### Computed band gaps of crystals of two elements

VASP 6.6.1 calculations at the revTPSS level provide the band gaps listed here for 10 crystals of two elements. Before these calculations, all structures were relaxed with PBE+D3(BJ). No calculation is involved in the mean atomic mass, which is taken from the formula.

```
crystal  structure  band gap (eV)  mean atomic mass (u)
FeSe2         Pa-3            0.0                  71.3
FeSe2     P6_3/mmc            0.0                  71.3
PtO2     CdI2 type            1.5                  75.7
HfS2          Pa-3            0.5                  80.9
MoSe2          R3m            0.7                  84.6
SnSe2    CdI2 type            0.4                  92.2
Sb2Se3        R-3m            0.0                  96.1
NiTe2     P6_3/mmc            0.0                 104.6
WSe2      P6_3/mmc            0.8                 113.9
Sb2Te3        R-3m            0.0                 125.3
```

There is no clear link between mean atomic mass and band gap among these crystals.